Using VASP 6.6.1 with PBE, the density of states near the Fermi level and volume per atom were calculated for 8 crystals of three elements. The table below shows what came out. We should keep in mind that the mean atomic mass is not a calculated result. It is simply read off from the formula.

```
crystal,mean atomic mass (u),DOS within 0.2 eV of the Fermi level (states/eV per atom),volume per atom (Å³)
GaNi3Hg2 (P4/mmm),108,0.55,14.69
Ti2SiGe (P4/mmm),49,0.62,15.26
Ni2WMo2 (C2/m),99,0.68,13.95
Nb3Zn4W3 (Amm2),109,0.40,15.76
NbCr2Si6 (C222),41,0.45,12.93
TiFe3B4 (Pm),32,0.60,8.70
LiIrF6 (R-3),39,0.82,13.71
Ga3Pd4Si (R3),83,0.21,15.04
```

The volume per atom spans a range from 8.70 Å³ for TiFe3B4 up to 15.76 Å³ for Nb3Zn4W3. These are the smallest and largest values in the table. There is a tendency in the table: where the volume per atom is larger, the mean atomic mass is usually higher as well. It is a tendency, not a strict law, so some crystals may not follow it. One exception is given by Ti2SiGe and GaNi3Hg2, with values of volume per atom of 15.26 Å³ and 14.69 Å³ and values of mean atomic mass of 49 u and 108 u. Here the crystal with the larger volume per atom, Ti2SiGe, has the lower mean atomic mass. For Ti2SiGe the volume per atom is 15.26 Å³, and for Ga3Pd4Si it is 15.04 Å³, which is very close. The mean atomic mass of the two is not close at all: 49 u compared with 83 u.